**Crystals with the half-Heusler structure, calculated Young's modulus, elastic constant C44 and elastic constant C12**

Below are Young's modulus, elastic constant C44 and elastic constant C12 for 7 crystals with the half-Heusler structure. These are calculated values, obtained with PET-OMat-S in UPET.

| crystal | Young's modulus (GPa) | C44 (GPa) | C12 (GPa) |
|---|---|---|---|
| HfNiGe | 211 | 85 | 86.68 |
| LiCdN | 55 | 6 | 61.55 |
| MgAuSn | 29 | 12 | 57.43 |
| CdCuSb | 70 | 27 | 53.82 |
| LuNiSb | 166 | 62 | 49.43 |
| LiAgSe | 27 | 11 | 42.88 |
| MgMnBi | 24 | 13 | 38.16 |

The highest elastic constant C12 is found for HfNiGe, with 86.68 GPa. The lowest is found for MgMnBi, with 38.16 GPa. The elastic constant C12 and the Young's modulus tend to increase together in this table. Compare LiCdN with LuNiSb. The elastic constant C12 is 61.55 GPa for LiCdN and 49.43 GPa for LuNiSb. The Young's modulus is 55 GPa for LiCdN and 166 GPa for LuNiSb, so LiCdN has the lower Young's modulus despite its higher elastic constant C12.